**Band gap, density, mean nearest-neighbour distance and formation energy of crystals of space group Cm that contain arsenic**

For each of 8 crystals of space group Cm that contain arsenic, the band gap, density, mean nearest-neighbour distance and formation energy were calculated using PBEsol as implemented in GPAW 26.7.0, and the results are collected in the following table.

| crystal | band gap (eV) | density (g/cm³) | mean nearest-neighbour distance (Å) | formation energy (eV/atom) |
|---|---|---|---|---|
| Mo2AsP3 | 0.00 | 6.670 | 2.42 | −0.5138 |
| Ga4InSb2As3 | 0.00 | 5.478 | 2.52 | −0.2028 |
| Al2In4SbAs5 | 0.15 | 5.140 | 2.53 | −0.2355 |
| Al2GaBSb2As2 | 0.17 | 4.776 | 2.33 | −0.0453 |
| Al3In2Sb2As3 | 0.61 | 4.739 | 2.54 | −0.2180 |
| Al2B3As2P3 | 0.16 | 3.515 | 2.08 | −0.1623 |
| Al6SbAs3P2 | 1.13 | 3.432 | 2.42 | −0.4116 |
| Al5As3P2 | 1.30 | 3.191 | 2.40 | −0.4863 |

On the whole, the density tends to be lower where the band gap is larger. The trend does not hold for Al2GaBSb2As2 and Al2B3As2P3. The band gap is larger for Al2GaBSb2As2 (0.17 eV) than for Al2B3As2P3 (0.16 eV), but the density of Al2GaBSb2As2, 4.776 g/cm³, is higher than the 3.515 g/cm³ of Al2B3As2P3.